Bromine-doped crystals, with calculated distance to the site's neighbours and change in volume per atom

For 15 bromine-doped crystals we calculated the distance to the site's neighbours and change in volume per atom with LDA, using CP2K, and collected the results in the table below.

```
crystal      crystal structure                                                                defect  mean distance to neighbours (Å)  change in volume (%)
GeSb2Te2Se2               R-3m                                            Br-doped, cell of 28 atoms                            3.110                 1.690
Te                      P3_121                                            Br-doped, cell of 27 atoms                            3.072                -0.795
InSbTe2S                   R3m                                            Br-doped, cell of 35 atoms                            3.063                 2.416
As2Te3                    R-3m                                            Br-doped, cell of 35 atoms                            3.048                -0.156
Cd2TeSe                    R3m                                            Br-doped, cell of 28 atoms                            2.890                 2.181
SnO                     P4/nmm                                            Br-doped, cell of 32 atoms                            2.845                 7.304
ZrSeS                     C2/m                                            Br-doped, cell of 36 atoms                            2.781                 0.779
ZrMo3Te8                    Pm                                            Br-doped, cell of 24 atoms                            2.762                 2.577
ZnSnP2                   I-42d                                            Br-doped, cell of 32 atoms                            2.745                 2.298
GaAs               zinc blende                                            Br-doped, cell of 54 atoms                            2.736                 2.156
TiSnS4                   P-3m1  Br-doped, −1.2% biaxial strain in the (0001) plane, cell of 24 atoms                            2.656                 1.460
TiMo3Te5Se3               P3m1                                            Br-doped, cell of 36 atoms                            2.626                 0.177
Mo4Te5S3                    Pm                                            Br-doped, cell of 24 atoms                            2.598                 0.653
ZnS                     P6_3mc                                            Br-doped, cell of 32 atoms                            2.598                 2.627
CuAsS                     Pnma                                            Br-doped, cell of 24 atoms                            2.581                 2.859
```

Br-doped SnO has the largest change in volume per atom in the table, at 7.304 %. The smallest change in volume per atom belongs to Br-doped Te, at -0.795 %. Within this set, there is no clear link between change in volume per atom and distance to the site's neighbours. Averaging the change in volume per atom over the 3 crystals that contain tin gives 3.687 %. The same average over the other crystals gives 1.430 %.